Screening results: mean nearest-neighbour distance and band gap for sheets that contain selenium

This table brings together the mean nearest-neighbour distance and band gap of 10 sheets that contain selenium. The numbers come from calculations with WC in GPAW.

| crystal | mean nearest-neighbour distance (Å) | band gap (eV) |
|---|---|---|
| Ga2SeS | 2.4075 | 2.26 |
| TiWSe4 | 2.5292 | 0.00 |
| Fe4SeS3 | 2.1714 | 0.00 |
| NbWSe4 | 2.5407 | 0.00 |
| WTeSe | 2.5951 | 1.48 |
| GeSb2Te3Se | 2.9154 | 0.21 |
| Al2SeS | 2.3831 | 1.99 |
| ZrPtSnSe6 | 2.5648 | 0.69 |
| VWSe4 | 2.4914 | 0.00 |
| TaWSe4 | 2.5453 | 0.00 |

Of all the crystals, 3 contain sulfur. Their mean band gap is 1.42 eV, against 0.34 eV for the remaining ones. In this table, the band gap and the mean nearest-neighbour distance show no clear relation to each other.